The table lists 10 point defects in crystals that contain arsenic. For each one it gives the change in volume per atom, substitution energy and distance to the site's neighbours. All values were calculated with SevenNet-0+D3(BJ) in SevenNet.

| crystal | crystal structure | defect | change in volume (%) | substitution energy (eV) | mean distance to neighbours (Å) |
|---|---|---|---|---|---|
| GaAs | zinc blende | Cu-doped, cell of 32 atoms | -0.51 | 1.34 | 2.38 |
| Ga4As3P | R3m | Ge-doped, −0.5% biaxial strain in the (0001) plane, cell of 32 atoms | -0.10 | 0.63 | 2.45 |
| As2Te3 | R-3m | S-doped, cell of 35 atoms | -0.29 | 0.37 | 3.06 |
| Ga4SbAs2P | P3m1 | C-doped, cell of 32 atoms | -2.61 | 3.25 | 2.10 |
| Al2Ga3As5 | R3m | Ge-doped, cell of 30 atoms | 0.12 | 0.97 | 2.49 |
| In6SbAs5 | P3m1 | Ge-doped, cell of 36 atoms | 0.25 | 0.59 | 2.60 |
| RbZn4As3 | P4/mmm | Te-doped, cell of 32 atoms | 2.60 | 0.14 | 2.82 |
| Al4Ga4Sb5As3 | Cm | P-doped, cell of 32 atoms | -2.52 | -0.72 | 2.40 |
| Ga2SbAs | P3m1 | Ge-doped, cell of 36 atoms | -1.32 | 0.16 | 2.45 |
| Al5GaAs6 | P3m1 | Zn-doped, cell of 36 atoms | 0.17 | 0.50 | 2.47 |

Compare the distance to the site's neighbours and change in volume per atom columns. Mostly, where the distance to the site's neighbours is larger, the change in volume per atom is larger too. Compare S-doped As2Te3 (distance to the site's neighbours 3.06 Å, change in volume per atom -0.29 %) with Zn-doped Al5GaAs6 (distance to the site's neighbours 2.47 Å, change in volume per atom 0.17 %). S-doped As2Te3 has the larger distance to the site's neighbours, yet the smaller change in volume per atom. The distance to the site's neighbours is largest for S-doped As2Te3 (3.06 Å) and smallest for C-doped Ga4SbAs2P (2.10 Å). The defects are neutral. Their energies are for atoms exchanged with the pure elements.